Poisson's ratio, longitudinal speed of sound, formation energy and elastic constant C33 for a set of crystals of space group P4/mmm that contain copper

Table contents: Poisson's ratio, longitudinal speed of sound, formation energy and elastic constant C33 of 16 crystals of space group P4/mmm that contain copper, from PET-OMat-S calculations performed with UPET.

```
crystal      Poisson's ratio  longitudinal speed of sound (km/s)  formation energy (eV/atom)  C33 (GPa)
Al4CuIr5              0.2801                                 5.2                     -0.7441        350
VCu3                  0.3588                                 5.1                      0.0636        213
Ti2CuIr               0.3537                                 4.9                     -0.4848        208
Fe5Cu4Pt              0.3040                                 5.1                      0.0907        200
Cu3Ru                 0.3602                                 5.0                      0.1837        190
CuPd2Sn               0.3477                                 4.3                     -0.3777        183
Al2NiCu               0.3208                                 6.0                     -0.4434        164
Nb2Cu                 0.4037                                 4.9                      0.6382        159
CoCu2Ag               0.3456                                 4.6                      0.1833        152
Ti4Al3CoCu8           0.3650                                 5.3                     -0.1253        146
CrCuTe2               0.3352                                 3.7                      0.0178        128
Sc2Ga8Cu              0.3126                                 4.3                     -0.3711        120
InCu2Au               0.3754                                 3.6                     -0.0505        115
Al2CuAg               0.3985                                 4.4                     -0.0564        107
BaGa4Cu3              0.3266                                 3.6                     -0.1877         84
La2CuPd               0.4020                                 3.1                     -0.4341         71
```

A higher longitudinal speed of sound is mostly accompanied by a higher elastic constant C33. Ti4Al3CoCu8 deviates from this trend: its longitudinal speed of sound (5.3 km/s) exceeds that of Ti2CuIr (4.9 km/s), yet its elastic constant C33 (146 GPa) is lower than that of Ti2CuIr (208 GPa).